**Electron affinity, minimum direct gap and ionisation energy in a set of films that contain aluminium**

The electron affinity, minimum direct gap and ionisation energy shown here for 19 films that contain aluminium were obtained by calculation, with LDA as the method and CP2K 2026.2 as the program. The geometry of each crystal comes from an earlier relaxation with PBEsol.

| crystal | crystal structure | film | electron affinity (eV) | minimum direct gap (eV) | ionisation energy (eV) |
|---|---|---|---|---|---|
| ScAlCu2O4(010) | C2/m | 4.5 Å | 2.931 | 1.794 | 4.71 |
| KAlTe2(101) | I4/mcm | 10.7 Å | 3.132 | 1.849 | 4.91 |
| Al3In2As5(11-20) | R3m | 4.1 Å | 3.785 | 1.906 | 5.52 |
| AlAs(10-10) | wurtzite | 10.4 Å | 3.890 | 1.690 | 5.43 |
| Al3In2Sb5(11-20) | R3m | 4.5 Å | 3.911 | 1.406 | 5.19 |
| AlGa2InSb4(11-20) | P3m1 | 4.4 Å | 3.959 | 1.340 | 5.30 |
| AlIn2As3(100) | Imm2 | 8.4 Å | 4.034 | 1.129 | 5.15 |
| AlGa2In2As5(11-20) | R3m | 8.3 Å | 4.063 | 1.100 | 5.09 |
| AlIn2Sb2As(11-20) | P3m1 | 8.9 Å | 4.071 | 0.887 | 4.95 |
| GaAlN2(11-20) | P3m1 | 4.7 Å | 4.150 | 1.588 | 5.74 |
| AlInAsP(11-20) | R3m | 8.2 Å | 4.208 | 1.494 | 5.45 |
| AlGa2N3(11-20) | P3m1 | 7.9 Å | 4.209 | 1.759 | 5.91 |
| AlInP2(11-20) | P3m1 | 14.0 Å | 4.285 | 1.540 | 5.48 |
| AlGaPN(11-20) | P3m1 | 5.2 Å | 4.452 | 1.301 | 5.56 |
| Al2In2AsN3(010) | Cm | 8.8 Å | 4.633 | 0.629 | 5.19 |
| AlInCu2O4(10-10) | P-3m1 | 13.3 Å | 4.961 | 0.713 | 5.29 |
| Al4InAs2P3(100) | Imm2 | 6.0 Å | 5.190 | 0.547 | 5.42 |
| Al3AsP2(11-20) | P3m1 | 5.9 Å | 5.294 | 0.369 | 5.56 |
| Al4AsP3(11-20) | R3m | 5.9 Å | 5.322 | 0.261 | 5.58 |

Of all the crystals listed, Al3In2As5(11-20) has the largest minimum direct gap (1.906 eV) and Al4AsP3(11-20) the smallest (0.261 eV). As a rule, though not a strict one, the crystals with a larger minimum direct gap are those with a smaller electron affinity. AlGa2N3(11-20) does not fit this tendency: its minimum direct gap is larger than that of AlGa2InSb4(11-20) (1.759 eV against 1.340 eV), yet its electron affinity is larger (4.209 eV against 3.959 eV). Compare ScAlCu2O4(010) with AlGa2N3(11-20). The minimum direct gap is almost equal (1.794 eV against 1.759 eV), while the electron affinity is 2.931 eV for the one and 4.209 eV for the other. Averaged over the 10 crystals that contain arsenic, the minimum direct gap comes to 1.001 eV. For the remaining crystals the mean is 1.477 eV.